## Single layers that contain tellurium: mean nearest-neighbour distance and in-plane Young's modulus

For 12 single layers that contain tellurium, the following table gives the mean nearest-neighbour distance and in-plane Young's modulus as calculated with MACE-MPA-0+D3(BJ) in MACE 0.3.16.

\begin{tabular}{lrr}
\hline
crystal & mean nearest-neighbour distance (Å) & in-plane Young's modulus (N/m) \\
\hline
Bi2Te3 & 3.095 & 46.51 \\
BiSbTe3 & 3.050 & 45.01 \\
ScBiSb2Te6 & 2.946 & 49.76 \\
ScSbTe3 & 2.926 & 57.63 \\
BiSbTeSe2 & 2.906 & 44.20 \\
InTe & 2.825 & 38.47 \\
InSbTeSe2 & 2.825 & 39.18 \\
ScSbTeSe2 & 2.809 & 57.78 \\
SbAsTeSe2 & 2.778 & 37.80 \\
WMoTe4 & 2.712 & 71.02 \\
GaInTe2 & 2.688 & 45.02 \\
GaTe & 2.559 & 53.10 \\
\hline
\end{tabular}

In this table, the in-plane Young's modulus does not follow the mean nearest-neighbour distance in any clear way.